**Crystals that contain oxygen and their mean nearest-neighbour distance and band gap**

Listed here are 12 crystals that contain oxygen with their mean nearest-neighbour distance and band gap, calculated with PBE in Quantum ESPRESSO 7.5. The mean atomic mass follows directly from the formula and was not calculated.

| crystal | structure | mean nearest-neighbour distance (Å) | band gap (eV) | mean atomic mass (u) |
|---|---|---|---|---|
| Ba2SnO4 | Pbam | 2.28 | 1.973 | 65.3 |
| In6PtGe2O9 | Fm-3m | 2.06 | 1.386 | 65.2 |
| LiAg3O2 | Ibam | 2.10 | 0.752 | 60.4 |
| NaLaZr2O6 | Pmma | 2.15 | 3.657 | 44.0 |
| BaCaV2O6 | P-6m2 | 2.12 | 0.000 | 37.5 |
| SrCaZrTiO6 | P4/n | 2.09 | 2.784 | 36.3 |
| CuScO2 | P6_3/mmc | 1.91 | 2.334 | 35.1 |
| Ca3Cu2Cl2O4 | I4/mmm | 2.25 | 0.000 | 34.7 |
| YScAl2O6 | R32 | 1.95 | 4.060 | 28.4 |
| VO2 | Imma | 1.80 | 0.000 | 27.6 |
| Na4SiGeO6 | Cm | 1.90 | 3.278 | 24.1 |
| CaSO4 | F-43m | 1.61 | 4.956 | 22.7 |

The mean atomic mass tends to be higher in crystals whose mean nearest-neighbour distance is larger. Ca3Cu2Cl2O4 and In6PtGe2O9 go against this tendency. The mean nearest-neighbour distance of Ca3Cu2Cl2O4 is larger (2.25 Å against 2.06 Å), yet its mean atomic mass is lower (34.7 u against 65.2 u). LiAg3O2 and BaCaV2O6 are close in mean nearest-neighbour distance (2.10 Å, 2.12 Å) but not in mean atomic mass (60.4 u, 37.5 u).